For this part of the work we calculated the densities of states near the Fermi level of 15 crystals that contain carbon, using PBE as implemented in VASP, and the results are collected in the table below. All calculations start from structures that had previously been relaxed with PBEsol. We list the mean atomic mass only for reference, since it follows from the chemical formula and not from the calculations.

| crystal | DOS within 0.2 eV of the Fermi level (states/eV per atom) | mean atomic mass (u) |
|---|---|---|
| NaInB2C2 (P-3m1) | 0.23 | 30.6 |
| Si4GeC (Imm2) | 0.04 | 32.8 |
| Nb2VCN2 (I4mm) | 0.71 | 46.1 |
| Ti2VCN2 (I4mm) | 0.45 | 31.1 |
| Ti2CS (P6_3/mmc) | 0.24 | 35.0 |
| Nb4P3C (Pmmm) | 0.57 | 59.6 |
| ZnSiB2C (Pmn2_1) | 0.11 | 25.4 |
| HgGeB2C (Pmn2_1) | 0.19 | 61.4 |
| Zr2AlC (P6_3/mmc) | 0.33 | 55.4 |
| Ti4VCN4 (Immm) | 0.46 | 31.0 |
| Ta2W3CN4 (I4/mmm) | 0.25 | 98.1 |
| Ta2CS (R-3m) | 0.33 | 101.5 |
| Si3GeSnC3 (P3m1) | 0.15 | 39.0 |
| Zr3HfC4 (Pm-3m) | 0.14 | 62.5 |
| KTi2PC (P4mm) | 0.31 | 35.6 |

The density of states near the Fermi level and the mean atomic mass do not appear to be connected in any clear way for these crystals.